Computed ionisation energy and band gap for sheets that contain cadmium

Computed with PBE+D3(BJ) (VASP): ionisation energy and band gap for 7 sheets that contain cadmium.

\begin{tabular}{lrrr}
\hline
crystal & form & ionisation energy (eV) & band gap (eV) \\
\hline
CdMoTeO6 & single layer & 8.1 & 3.3 \\
ZnCd3Cl8 & 2 layers & 7.9 & 3.8 \\
Cd2HgCl6 & 2 layers & 7.7 & 2.7 \\
CdBiClO2 & single layer & 6.9 & 3.2 \\
CdI2 & parallel, I over I & 6.2 & 2.3 \\
CdGeI4 & 2 layers & 5.8 & 1.9 \\
CaCdH4O4 & single layer & 4.6 & 2.8 \\
\hline
\end{tabular}

Where the band gap is larger, the ionisation energy is mostly higher as well. CaCdH4O4 breaks the pattern relative to CdI2, with a larger band gap (2.8 eV vs 2.3 eV) but a lower ionisation energy (4.6 eV vs 6.2 eV). The largest band gap belongs to ZnCd3Cl8 (3.8 eV) and the smallest to CdGeI4 (1.9 eV).